# Films with (100) faces, calculated electron affinity and band gap

In the table, 15 films with (100) faces are given with their electron affinity and band gap, which were obtained from PBE calculations in CP2K 2026.2.

```
crystal,crystal structure,film,electron affinity (eV),band gap (eV)
LiP5(100),Pna2_1,10.5 Å,4.08,0.62
SrAgSeF(100),P4/nmm,4.2 Å,3.45,1.10
HfSnO4(100),Cmmm,6.8 Å,6.24,1.61
Ba4In2Te2S5(100),P4/mbm,4.2 Å,2.94,1.63
Cs3Na6B3S2O7(100),–,"9 Å, S at the surface",1.68,1.64
KNaSe(100),Pnma,8.1 Å,1.80,1.68
Zn3SO2(100),Imm2,7.0 Å,4.32,1.79
Zr3Se2O4(100),–,"8 Å, Se at the surface",4.64,1.87
ZrTiO4(100),C2/m,15.4 Å,4.05,1.93
MgSiN2(100),Pna2_1,13.3 Å,2.68,2.17
GeSnO4(100),P-42_1m,4.7 Å,5.82,2.47
Sr2TiSnO6(100),I4/m,5.7 Å,2.53,2.91
ZrO2(100),–,"8 Å, O at the surface",3.82,3.66
ZrHfO4(100),Cmmm,6.8 Å,3.36,4.03
AlPO4(100),I-4,5.1 Å,2.74,5.65
```

Between band gap and electron affinity, no clear connection can be made out for these crystals.